Calculated Young's modulus and volume per atom for crystals that contain germanium

The table below lists the Young's modulus and volume per atom of 10 crystals that contain germanium, all calculated with HISS in the unnamed code.

```
crystal	Young's modulus (GPa)	volume per atom (Å³)
ZrMnIrGe (F-43m)	301.28	14.7
Ca6SiGeO2 (P4/mmm)	134.28	20.8
Ti2NiPtGe2 (P-4m2)	222.70	15.9
TiMnIrGe (F-43m)	379.91	13.1
TiZn2GeO6 (R3)	295.88	9.6
Ti4Ni3PtGe4 (P-43m)	233.86	15.2
SrCaGe2O6 (Pmma)	353.91	10.5
Ca2SiGeO6 (Fm-3m)	391.57	9.6
HfMnIrGe (F-43m)	321.55	14.5
Ti2SiGeO8 (I-4m2)	243.42	9.8
```

With 391.57 GPa, Ca2SiGeO6 shows the highest Young's modulus in the table, while the lowest Young's modulus, 134.28 GPa, belongs to Ca6SiGeO2. There is a general tendency for the volume per atom to be smaller where the Young's modulus is higher. One deviation concerns TiMnIrGe and TiZn2GeO6, where the Young's modulus is higher for TiMnIrGe (379.91 GPa, compared with 295.88 GPa for TiZn2GeO6) but the volume per atom of TiMnIrGe (13.1 Å³) is larger than that of TiZn2GeO6 (9.6 Å³). Along the series TiMnIrGe 379.91 GPa, ZrMnIrGe 301.28 GPa, HfMnIrGe 321.55 GPa, where one element moves down its group, the Young's modulus does not change in one direction throughout.